## Computed density and elastic constant C33 of crystals that contain germanium

This record gives calculated density and elastic constant C33 for 6 crystals that contain germanium. The calculations were run in CP2K 2026.2 with LDA. The mean atomic mass listed was obtained from the formula of each crystal.

```
crystal,mean atomic mass (u),density (g/cm³),C33 (GPa)
GeSn2C (P-4m2),80.52,6.476,139.48
Ge4Sn (I-4m2),81.85,5.671,108.98
GeC (P3m1),42.32,6.148,491.86
Ge5Pb (I-4m2),95.06,6.526,101.28
GePbC2 (P-4m2),75.96,9.031,258.58
CoNiGe4 (R-3m),68.02,7.869,201.77
```

In most cases, the crystals with the higher elastic constant C33 showed the lower mean atomic mass. GePbC2 and CoNiGe4 went against this trend. GePbC2 had the higher elastic constant C33 of the two (258.58 GPa against 201.77 GPa), yet its mean atomic mass was higher: 75.96 u against 68.02 u.